## Formation energies of crystals of two elements

GPAW calculations at the PBE level supplied the formation energies of the 13 crystals of two elements collected here. The mean atomic mass column is read off the formula, not computed in the runs.

| crystal | mean atomic mass (u) | formation energy (eV/atom) |
|---|---|---|
| Si15C (Amm2) | 27.1 | 0.089 |
| SnBi (I-4m2) | 163.8 | 0.060 |
| MgC6 (P6/mmm) | 13.8 | 0.057 |
| Si3Ge (Cmcm) | 39.2 | 0.018 |
| Fe2Re (P6_3/mmc) | 99.3 | 0.000 |
| MnSb (NiAs type) | 88.3 | -0.016 |
| Cd3P2 (Ia-3) | 79.8 | -0.067 |
| PdS (wurtzite) | 69.2 | -0.093 |
| WSe3 (P2_1/c) | 105.2 | -0.130 |
| CdTe (NiAs type) | 120.0 | -0.254 |
| Li9Sn4 (P6_3/mmc) | 41.3 | -0.376 |
| AlNi (Pnma) | 42.8 | -0.560 |
| VN (P4/nmm) | 32.5 | -0.943 |

In this table, formation energy and mean atomic mass show no clear relation.